# Volume per atom and density across a set of crystals of space group R-3m that contain copper

For this exercise we calculated the volume per atom and density of 13 crystals of space group R-3m that contain copper with PBEsol, using GPAW, and collected the results in the table. The mean atomic mass is included for comparison. It is taken from the formula and does not depend on the calculations.

```
crystal	mean atomic mass (u)	volume per atom (Å³)	density (g/cm³)
CuPtO2	72.7	10.9	11.0
CuPdO2	50.5	11.0	7.6
AlCu4	56.2	12.1	7.7
Cu3AgRu4	87.8	13.2	11.1
Ni4CuAuSn2	91.6	13.6	11.2
Cu3AuO2	69.9	13.8	8.4
LuYCu6	80.6	16.1	8.3
SrCu4As2	70.2	16.5	7.1
InCuCl4	53.4	22.1	4.0
K3Cu3As2	57.2	23.8	4.0
InCuBr4	83.0	26.6	5.2
InCuI4	114.3	33.5	5.7
K5CuSb2	62.8	34.7	3.0
```

The volume per atom ranges from 10.9 Å³ for CuPtO2 to 34.7 Å³ for K5CuSb2. Crystals with a higher density mostly have a smaller volume per atom, although this is a tendency rather than a strict rule. Ni4CuAuSn2 and CuPdO2 go against this. The density is higher for Ni4CuAuSn2 (11.2 g/cm³) than for CuPdO2 (7.6 g/cm³), whereas the volume per atom of Ni4CuAuSn2, 13.6 Å³, is larger than that of CuPdO2, 11.0 Å³. Why is Ni4CuAuSn2 denser than CuPdO2 when its volume per atom is larger? Density is the mean atomic mass divided by the volume per atom, and the mean atomic mass of Ni4CuAuSn2, 91.6 u, is well above the 50.5 u of CuPdO2. That is the full explanation. The 3 crystals that contain indium have a mean volume per atom of 27.4 Å³, the others one of 16.6 Å³. A clean trend appears in InCuCl4 22.1 Å³, InCuBr4 26.6 Å³, InCuI4 33.5 Å³: with each step down the group, the volume per atom rises.